## Table of electron affinity, minimum direct gap and ionisation energy for films that contain tantalum

Below are 8 films that contain tantalum. We calculated their electron affinity, minimum direct gap and ionisation energy with PBEsol, using VASP. Structure relaxation was a separate step. It used another method, PBE.

```
crystal           crystal structure    film  electron affinity (eV)  minimum direct gap (eV)  ionisation energy (eV)
YTaO4(010)                     P2/c  11.1 Å                    3.53                    4.139                     7.6
ScTaO4(001)                    P2/c  10.3 Å                    3.49                    3.273                     6.8
TaIrSi2(100)                 Pmn2_1   4.1 Å                    4.66                    0.298                     4.8
Ta2O5(100)                     Cmmm   5.8 Å                    3.93                    2.703                     6.1
Ba2ScTaS6(11-20)                R-3  14.1 Å                    4.97                    0.945                     5.9
LiTaO3(11-20)                   R3c  10.4 Å                    3.31                    3.390                     6.7
TaNO(001)                    P2_1/c   5.2 Å                    4.69                    1.839                     6.5
TaAlO4(010)                    Pbcn  17.1 Å                    3.83                    3.223                     7.0
```

As a rule, a higher ionisation energy comes with a larger minimum direct gap. There may be exceptions. Take TaAlO4(010) and LiTaO3(11-20). The ionisation energy of TaAlO4(010) is higher (7.0 eV vs. 6.7 eV), but its minimum direct gap is smaller (3.223 eV vs. 3.390 eV). This goes against the trend.